Let's look at 10 films with (110) faces. We use the unnamed code with r2SCAN to calculate their electron affinity, minimum direct gap, mean nearest-neighbour distance and surface energy, and the table sums them up.

```
crystal       crystal structure    film  electron affinity (eV)  minimum direct gap (eV)  mean nearest-neighbour distance (Å)  surface energy (J/m²)
SiS2(110)                 I-42d   9.7 Å                    4.21                      2.8                                 2.08                  0.667
BAs(110)            zinc blende  20.4 Å                    4.72                      1.8                                 2.05                  1.600
ZnS(110)            zinc blende  15.4 Å                    3.45                      2.9                                 2.30                  0.551
LaNbO4(110)                C2/c   4.9 Å                    2.34                      4.8                                 1.92                  0.952
MgZnTe2(110)              I-42d  20.0 Å                    3.19                      2.6                                 2.67                  0.348
CuCl(110)           zinc blende   9.4 Å                    3.87                      1.5                                 2.26                  0.077
KCl(110)              rock salt   6.8 Å                    1.01                      4.9                                 3.09                  0.310
Pb2SeS(110)                P4mm   9.2 Å                    3.49                      1.2                                 2.82                  0.276
Y2Si2O7(110)               C2/m  10.8 Å                    1.66                      4.9                                 1.73                  1.121
AgCl(110)             rock salt  15.4 Å                    4.35                      1.5                                 2.71                  0.404
```

Of all these crystals, Y2Si2O7(110) shows the smallest mean nearest-neighbour distance at 1.73 Å, while KCl(110) reaches 3.09 Å, the largest mean nearest-neighbour distance here. Mean nearest-neighbour distance and surface energy tend to pull in opposite directions here: a larger mean nearest-neighbour distance usually comes with a lower surface energy. AgCl(110) breaks this: its mean nearest-neighbour distance is 2.71 Å against 2.26 Å for CuCl(110), so it has the larger mean nearest-neighbour distance, yet its surface energy of 0.404 J/m² is higher than the 0.077 J/m² of CuCl(110). SiS2(110) and BAs(110) have almost the same mean nearest-neighbour distance, 2.08 Å and 2.05 Å, but their surface energy differs clearly: 0.667 J/m² against 1.600 J/m².